**Results for crystals of space group Cm: mean nearest-neighbour distance, maximum atomic spin moment, formation energy and density**

We calculated the mean nearest-neighbour distance, maximum atomic spin moment, formation energy and density of 12 crystals of space group Cm with PBE, running the unnamed code, and the values are set out in the table below.

| crystal | mean nearest-neighbour distance (Å) | max. spin moment of an atom (μB) | formation energy (eV/atom) | density (g/cm³) |
|---|---|---|---|---|
| TiVO4 | 1.8316 | 0.9 | -2.69 | 3.80 |
| TiV3O8 | 1.8231 | 0.8 | -2.52 | 3.92 |
| MgCuO2 | 1.9650 | 0.6 | -1.46 | 4.14 |
| Mn2PBr | 2.3955 | 3.6 | -0.37 | 4.61 |
| NaCo5O3F5 | 1.9762 | 2.5 | -1.30 | 4.65 |
| Al3In2CuO8 | 1.9024 | 0.1 | -2.09 | 5.22 |
| Zn5CoO6 | 1.9932 | 2.4 | -1.28 | 5.43 |
| Zn5CuO6 | 1.9855 | 0.6 | -1.22 | 5.49 |
| Zn4CdCuO6 | 2.0034 | 0.6 | -1.13 | 5.70 |
| Ti2Nb3VN6 | 2.1003 | 0.3 | -1.22 | 6.97 |
| MnCrCd2Pt2 | 2.6956 | 4.0 | 0.06 | 9.84 |
| MnFe4Pd11 | 2.6968 | 3.7 | -0.09 | 10.26 |

The mean nearest-neighbour distance ranged from 1.8231 Å for TiV3O8 to 2.6968 Å for MnFe4Pd11. As a tendency, the mean nearest-neighbour distance increased along with the formation energy across the table. One exception was TiV3O8: its formation energy was higher than that of TiVO4 (-2.52 eV/atom against -2.69 eV/atom), yet its mean nearest-neighbour distance, 1.8231 Å, was smaller than the 1.8316 Å of TiVO4.